**Calculated minimum optical phonon frequency, electronic permittivity and volume per atom of crystals of space group I4/mmm that contain oxygen**

We look at the minimum optical phonon frequency, electronic permittivity and volume per atom of 11 crystals of space group I4/mmm that contain oxygen. The numbers are calculated, not measured. The method is PBEsol, and the program is VASP.

```
crystal	min. optical phonon at Γ (cm⁻¹)	electronic relative permittivity	volume per atom (Å³)
Y2TeO2	72.3	7.365	18.61
SrLi2Ta2O7	71.9	4.678	11.79
NaAgO	56.0	4.670	16.93
Ca2PbO4	-142.2	4.606	15.07
Ca2ZrO4	-138.8	4.301	14.24
Sr2ZrO4	-47.1	4.265	15.28
Ta2O5	-177.0	4.199	18.88
Ca2HfO4	-127.0	4.173	13.94
CsAgO	34.3	4.013	26.29
Mg3Zn2O5	109.2	4.008	9.51
Sr2SiO4	146.5	3.851	11.93
```

Of all crystals in the table, Y2TeO2 has the highest electronic permittivity, at 7.365. The lowest electronic permittivity belongs to Sr2SiO4, at 3.851. For these crystals, the volume per atom and the electronic permittivity appear unrelated.

Negative values in the phonon table are not physical frequencies. They represent imaginary frequencies. An imaginary frequency tells us that the structure cannot remain stable as it is.